The following table gives calculated elastic constant C33, shear modulus and elastic constant C13 for 11 crystals of space group P312. The calculations used PET-MAD-S 1.6 and were carried out in UPET. Note for newcomers: the mean atomic mass column comes from the chemical formula, not from the calculations.

```
crystal    C33 (GPa)  shear modulus (GPa)  mean atomic mass (u)  C13 (GPa)
NaCaLaI6       27.41                 9.02                 107.0         14
NaCaLaCl6      33.21                11.64                  46.1         21
BaNaGaF6       67.30                21.31                  38.2         39
LiNiIO6        79.25                38.68                  32.1         13
HfCdMoO6      124.14                45.85                  53.6         73
CaTiMoO6      108.70                49.94                  31.1         63
CdMoSiO6      158.59                55.75                  36.9         80
LiMgAlF6      152.78                59.36                  19.1         58
Nb6CN2        317.60                82.26                  66.4        175
Al10WMo       270.75                88.42                  45.8         62
V6CN2         392.19               126.67                  38.4        182
```

The table shows a positive tendency between shear modulus and elastic constant C33. A higher shear modulus mostly comes with a higher elastic constant C33. When CaTiMoO6 and HfCdMoO6 are compared, the tendency is reversed: CaTiMoO6 has the higher shear modulus, 49.94 GPa against 45.85 GPa, yet its elastic constant C33 is lower, 108.70 GPa against 124.14 GPa.